Crystals that contain lithium: maximum zone-centre phonon frequency without LO shift, elastic constant C44 and Debye temperature

Here are calculated values for 15 crystals that contain lithium, covering maximum zone-centre phonon frequency without LO shift, elastic constant C44 and Debye temperature, obtained with MACE-MPA-0 using MACE.

```
crystal	max. phonon at Γ, no LO shift (cm⁻¹)	C44 (GPa)	elastic Debye temperature (K)
BaLi4Se2I2 (P4/mmm)	374.0	6.8	184
LiInSe2 (P3m1)	379.0	9.0	185
Li4HgP2 (R-3m)	356.5	9.3	284
LiYSO (P3m1)	470.2	14.9	359
Li4AlAgAu2 (R-3m)	399.6	16.1	195
Li2LuMg (Heusler)	293.4	20.4	231
LiGaS2 (I-42d)	358.4	35.3	350
LiTbPb (half-Heusler)	363.2	36.1	224
Li8RhO6 (P6_3cm)	598.2	39.6	530
Li2InCu (F-43m)	372.9	40.6	305
Li2NbCr3O8 (R-3m)	621.9	40.8	486
LiAgBi2O6 (R32)	543.8	43.6	291
LiTbSi (half-Heusler)	397.8	44.5	335
Li2SnN2 (P-3m1)	513.5	73.0	552
Li2TaAsO6 (R3)	825.2	127.5	649
```

As a rough rule in this table, the elastic constant C44 is higher for crystals whose Debye temperature is higher, although not every pair follows it. One pair that goes against the trend is LiYSO and LiTbPb. The Debye temperature is 359 K for LiYSO and 224 K for LiTbPb, while the elastic constant C44 is 14.9 GPa and 36.1 GPa, so the elastic constant C44 of LiYSO is lower despite its higher Debye temperature. Likewise, the Debye temperature of Li8RhO6 is higher than that of LiTbSi (530 K compared with 335 K), although its elastic constant C44 (39.6 GPa) is lower than the 44.5 GPa found for LiTbSi. Taking only the 5 crystals that contain oxygen, the average Debye temperature is 463 K, compared with 284 K for those that do not. Looking at the Debye temperature, the extremes are Li2TaAsO6 at 649 K and BaLi4Se2I2 at 184 K.

Calculations like these do not tell us whether all of these crystals can actually be made, and some of them exist only on paper.